### Table of maximum atomic spin moment and density of states near the Fermi level for point defects in crystals that contain cobalt

The following table gives maximum atomic spin moment and density of states near the Fermi level for 10 point defects in crystals that contain cobalt. The values were obtained with PW91, as implemented in SIESTA 5.4.2. The structures used here had been relaxed with PBEsol in a previous step.

| crystal | crystal structure | defect | max. spin moment of an atom (μB) | DOS within 0.4 eV of the Fermi level (states/eV per atom) |
|---|---|---|---|---|
| FeCo4Ni | P3m1 | 25% Ga, +1% biaxial strain in the (0001) plane | 2.449 | 0.928 |
| Fe3Co3O8 | R-3m | Fe-on-Co antisite (6-fold site), cell of 28 atoms | 2.296 | 0.699 |
| LiCoAs | P4/nmm | As-on-Li antisite, cell of 24 atoms | 0.163 | 0.628 |
| Al4Co2AgRu | R-3m | Au-doped, cell of 32 atoms | 0.459 | 0.483 |
| Al3CoNi | R3m | 25% Zn | 1.216 | 0.712 |
| Li3FeCo2O6 | C2/m | O vacancy (next to 1 Co, 2 Fe and 3 Li), cell of 35 atoms | 3.933 | 0.245 |
| Al2CoAg | P4/mmm | Ag vacancy, cell of 31 atoms | 0.549 | 0.371 |
| BeCo2Si | Heusler | Co-on-Be antisite, cell of 32 atoms | 1.024 | 0.593 |
| CoNi3PdPt3 | P-4m2 | 16.7% Cu | 1.888 | 1.217 |
| Fe2CoNi3B6 | Amm2 | Pd-doped, cell of 24 atoms | 1.219 | 0.447 |

For these crystals, the maximum atomic spin moment and the density of states near the Fermi level appear unrelated.